# Table of minimum direct gaps for crystals with the antifluorite structure

This table holds calculated values of the minimum direct gaps for 9 crystals with the antifluorite structure. The calculations were done in FLEUR at the PBE level. The crystal structures were not relaxed with the same method. That step had already been done with PBEsol. We should keep in mind that the mean atomic mass comes from the formula alone, not from the calculations.

```
crystal  mean atomic mass (u)  minimum direct gap (eV)
Be2C                     10.0                      4.1
Li2Te                    47.2                      3.3
Rb2S                     67.7                      2.6
K2O                      31.4                      2.5
K2Se                     52.4                      2.4
Rb2O                     62.3                      2.3
Rb2Se                    83.3                      2.2
Rb2Te                    99.5                      2.2
K2Pt                     91.1                      1.5
```

- There is a general tendency for the mean atomic mass to be lower in crystals whose minimum direct gap is larger.
- An exception appears with Rb2S and K2Se. The mean atomic mass of Rb2S is higher (67.7 u, against 52.4 u for K2Se), even though Rb2S has the larger minimum direct gap (2.6 eV, against 2.4 eV).
- The series Rb2O 2.3 eV, Rb2S 2.6 eV, Rb2Se 2.2 eV, Rb2Te 2.2 eV changes only one element, taken from successive rows of one group. The minimum direct gap goes up at some steps and down at others.